This table lists the maximum atomic spin moment and density of states near the Fermi level of 15 point defects in crystals that contain titanium. We calculate all values with r2SCAN in the unnamed code. The crystal structures come from an earlier relaxation with PBE.

| crystal | crystal structure | defect | max. spin moment of an atom (μB) | DOS within 0.4 eV of the Fermi level (states/eV per atom) |
|---|---|---|---|---|
| TiAlO3 | R-3 | Zr-doped, cell of 40 atoms | 0.79 | 0.152 |
| TiRuO4 | Cmmm | In-doped, cell of 24 atoms | 1.27 | 0.254 |
| Ti3Cr2N5 | R-3m | 6.67% C | 2.34 | 0.266 |
| Hf2TiVN4 | P2/m | Bi-doped, cell of 32 atoms | 1.87 | 0.301 |
| Ti3WO8 | Cmmm | Cl-doped, cell of 24 atoms | 0.31 | 0.362 |
| Ti6CN5 | Cmmm | Cr-doped, cell of 24 atoms | 2.19 | 0.377 |
| TiTaV2C4 | P2/c | 12.5% Cr | 1.91 | 0.390 |
| Cs2TiPS | Pmmm | Ge-doped, cell of 25 atoms | 0.99 | 0.454 |
| MgTiSnTe4 | – | Bi-doped, sheet, cell of 28 atoms | 0.77 | 0.454 |
| TiVZn6 | P4/mmm | V-on-Zn antisite (next to 4 Ti and 8 Zn), cell of 32 atoms | 1.60 | 0.470 |
| TiSi | Cmmm | Mn-doped, cell of 32 atoms | 3.10 | 0.572 |
| Ti8Mn4Be3Os | Pm-3m | Ti-on-Mn antisite (site 2 of 2), cell of 32 atoms | 1.37 | 0.616 |
| Ti4Co7Ge6 | Im-3m | Co-on-Ge antisite, cell of 34 atoms | 1.85 | 0.621 |
| YTiSi | P4/nmm | Ti vacancy, cell of 23 atoms | 0.75 | 0.743 |
| Ti6AgAu | Fm-3m | Ti vacancy, cell of 31 atoms | 1.17 | 1.089 |

The table's largest maximum atomic spin moment belongs to Mn-doped TiSi (3.10 μB), its smallest to Cl-doped Ti3WO8 (0.31 μB). The maximum atomic spin moment varies without any clear dependence on the density of states near the Fermi level. The mean maximum atomic spin moment is 0.79 μB among the 3 crystals that contain oxygen and 1.66 μB among the others.